This table reports calculated density of states near the Fermi level and Fermi velocity for 6 crystals that contain vanadium. The calculations used HSE06 in VASP 6.6.1. The crystal structures had been relaxed beforehand with r2SCAN. The column for mean atomic mass is derived from the formula and does not depend on the calculations.

```
crystal            mean atomic mass (u)  DOS within 0.2 eV of the Fermi level (states/eV per atom)  mean Fermi velocity (×10⁵ m/s)
VAl (Cmmm)                           39                                                      0.348                            5.50
VCo3 (Cu3Au type)                    57                                                      0.296                            5.11
VGa (P4/mmm)                         60                                                      0.361                            6.62
V2In (I4/mmm)                        72                                                      0.398                            6.24
VMo (Cmmm)                           73                                                      0.660                            6.99
VRu3 (Cu3Au type)                    89                                                      0.791                            6.51
```

For the majority of entries, a higher density of states near the Fermi level is accompanied by a higher Fermi velocity. Comparing V2In with VGa gives a counterexample. The density of states near the Fermi level of V2In (0.398 states/eV per atom) exceeds that of VGa (0.361 states/eV per atom), while the Fermi velocity of V2In (6.24 ×10⁵ m/s) is lower than that of VGa (6.62 ×10⁵ m/s). The lowest Fermi velocity in the table is that of VCo3 (5.11 ×10⁵ m/s), and the highest Fermi velocity is that of VMo (6.99 ×10⁵ m/s).